# Change in volume per atom, density of states near the Fermi level and substitution energy of silver-doped crystals that contain oxygen

This table covers 8 silver-doped crystals that contain oxygen. The columns give change in volume per atom, density of states near the Fermi level and substitution energy, calculated with PBEsol in the unnamed plane-wave code.

| crystal | crystal structure | defect | change in volume (%) | DOS within 0.4 eV of the Fermi level (states/eV per atom) | substitution energy (eV) |
|---|---|---|---|---|---|
| VO2 | P4_2/mnm | Ag-doped, cell of 24 atoms | 5.6 | 0.41 | 5.773 |
| Ti4O5 | I4/m | Ag-doped, cell of 36 atoms | 2.3 | 0.38 | 4.957 |
| RuO2 | P4_2/mnm | Ag-doped, cell of 24 atoms | 2.5 | 0.55 | 2.549 |
| LaCuO3 | R-3c | Ag-doped, cell of 40 atoms | 2.2 | 0.26 | 1.934 |
| Al2NiO4 | spinel | Ag-doped, cell of 28 atoms | 2.9 | 0.39 | 1.417 |
| SrCu2O3 | Cmmm | Ag-doped, cell of 36 atoms | 1.3 | 0.31 | 1.267 |
| Pt2PbO4 | P-1 | Ag-doped, cell of 28 atoms | 0.6 | 0.34 | 1.073 |
| Sr2Cu3O5 | Cmmm | Ag-doped, cell of 40 atoms | 1.3 | 0.27 | 1.031 |

Sorted by change in volume per atom, the crystals show a mostly rising substitution energy. A crystal with a larger change in volume per atom usually has a higher substitution energy. Ag-doped Al2NiO4 does not follow this. Its change in volume per atom is larger than that of Ag-doped Ti4O5, 2.9 % against 2.3 %. Yet its substitution energy is lower: 1.417 eV against 4.957 eV. Split the table by whether the crystals contain copper. The 3 that do have a mean substitution energy of 1.411 eV. The others have a mean of 3.154 eV. Ag-doped VO2 has the highest substitution energy in the table, 5.773 eV. The lowest substitution energy belongs to Ag-doped Sr2Cu3O5, with 1.031 eV. Conditions: neutral defects, with atoms exchanged with the pure elements.